## Work function and density of states near the Fermi level in films that contain nickel

This entry lists 9 films that contain nickel together with their work function and density of states near the Fermi level, which I obtained from PBE calculations in CP2K.

```
crystal         crystal structure                    film  work function (eV)  DOS within 0.2 eV of the Fermi level (states/eV per atom)
NiPtSi(110)          half-Heusler                   3.9 Å                5.18                                                       0.58
NiSi2(110)               fluorite                   5.8 Å                4.95                                                       0.51
Al2NiPt(100)               Pmn2_1                   6.2 Å                4.81                                                       0.46
ZnNiSe2(11-20)               R-3m                   5.4 Å                4.69                                                       0.72
Co2NiSi6(100)              I4/mmm                   3.8 Å                4.68                                                       0.50
NiPtSn2(010)                 Pnnm                   7.1 Å                4.31                                                       0.52
AlNiCu2(11-20)               P3m1                   8.0 Å                4.25                                                       0.57
Cd2Ni3Sn2(001)               C2/m                   9.8 Å                4.23                                                       0.72
ZnNiO2(001)                     –  8 Å, Zn at the surface                3.90                                                       0.07
```

In this set the density of states near the Fermi level does not follow the work function in any clear way.